### The calculated density, volume per atom and formation energy of a set of crystals of three elements

For each of 18 crystals of three elements, the table gives the density, volume per atom and formation energy, computed with PBE using the unnamed code.

```
crystal    structure  density (g/cm³)  volume per atom (Å³)  formation energy (eV/atom)
SiSn3O8         P2/m              6.2                  11.4                      -1.762
Hf5Nb2N7        C2/m             12.1                  11.5                      -1.478
LuScO3        I4/mcm              7.2                  12.4                      -3.224
Al2CoIr       P4/mmm             10.0                  12.7                      -0.763
Fe3Co4Pt5       Pmmm             14.3                  13.4                      -0.153
NiMoP2      P6_3/mmc              6.6                  13.6                      -0.603
LiRh2Si2      P4/mbm              6.5                  13.6                      -0.757
LuScO3          R-3c              6.5                  13.7                      -3.287
Ta4Si3C        Pm-3m             10.9                  15.6                       0.104
Nb2SeS         P-6m2              7.4                  16.8                      -0.766
AlAg6As         Pmm2              8.8                  17.7                       0.009
SnSO          Pna2_1              5.0                  18.4                      -0.719
ReSnS4          Imma              5.2                  23.1                      -0.313
Si4Ge5Sn       I-4m2              4.2                  23.4                       0.056
LiSbSe2         Pmmn              5.0                  23.7                      -0.634
CdSnAs2        I-42d              5.4                  29.4                      -0.135
Sc2Ge2Te5         Cm              5.5                  29.5                      -0.681
In2SbP            Cm              5.1                  31.1                      -0.147
```

No crystal in the table has a density above that of Fe3Co4Pt5, which comes to 14.3 g/cm³, and none falls below that of Si4Ge5Sn, at 4.2 g/cm³. Where the volume per atom is larger, the density is usually lower. The trend is not without exceptions. The volume per atom of Ta4Si3C is larger than that of SiSn3O8, 15.6 Å³ compared with 11.4 Å³, but the density of Ta4Si3C is higher: 10.9 g/cm³ against 6.2 g/cm³. Although Ta4Si3C has the larger volume per atom, it is still denser than SiSn3O8. This comes down entirely to atomic mass: the average atom in Ta4Si3C weighs 102.51 u, compared with 42.68 u for SiSn3O8. The same thing happens with AlAg6As and LiRh2Si2, whose volumes per atom are 17.7 Å³ and 13.6 Å³ respectively. Despite the larger volume per atom, AlAg6As ends up with a density of 8.8 g/cm³, which is higher than the 6.5 g/cm³ of LiRh2Si2. Because density is the mean atomic mass divided by the volume per atom, heavier atoms can compensate for a looser packing. That is what happens with AlAg6As: its atoms average 93.64 u, against 53.79 u for LiRh2Si2, so it is the denser crystal despite its larger volume per atom. Averaged over the 5 crystals that contain tin, the density is 5.2 g/cm³. For the others, it is 8.1 g/cm³. Fe3Co4Pt5 (13.4 Å³) and LiRh2Si2 (13.6 Å³) are a near match in volume per atom. In density, however, they stand well apart, at 14.3 g/cm³ and 6.5 g/cm³.